The table below gives the band gap, electron affinity and ionisation energy for 8 films that contain germanium. All values were obtained from WC calculations carried out in Quantum ESPRESSO. All calculations were performed on structures that had previously been relaxed with PBEsol.

| crystal | crystal structure | film | band gap (eV) | electron affinity (eV) | ionisation energy (eV) |
|---|---|---|---|---|---|
| GeO2(001) | – | 7 Å, Ge at the surface | 0.6 | 6.436 | 7.025 |
| Ge3Br(111) | – | 10 Å, H-capped, Br at the surface | 0.2 | 5.163 | 5.399 |
| SiGe2Br(001) | – | 10 Å, H-capped, Br at the surface | 0.6 | 4.768 | 5.356 |
| SiGeN2O(010) | Cm | 8.9 Å | 2.0 | 4.613 | 6.569 |
| Ge2SnSe2S(11-20) | P3m1 | 7.9 Å | 0.8 | 4.015 | 4.816 |
| Ge3H(111) | – | 10 Å, H-capped, H at the surface | 0.5 | 3.992 | 4.465 |
| SiGe2H(001) | – | 10 Å, H-capped, H at the surface | 0.8 | 3.732 | 4.560 |
| Si5Ge(100) | I-4m2 | 3.9 Å, H-capped | 2.0 | 3.019 | 5.038 |

- The electron affinity and the ionisation energy are positively correlated: where the electron affinity is larger, the ionisation energy is usually higher too.
- This trend is not without exceptions. Ge3H(111) has a larger electron affinity than Si5Ge(100) (3.992 eV against 3.019 eV), yet its ionisation energy is lower (4.465 eV against 5.038 eV).
- The highest ionisation energy in the table belongs to GeO2(001) (7.025 eV) and the lowest ionisation energy to Ge3H(111) (4.465 eV).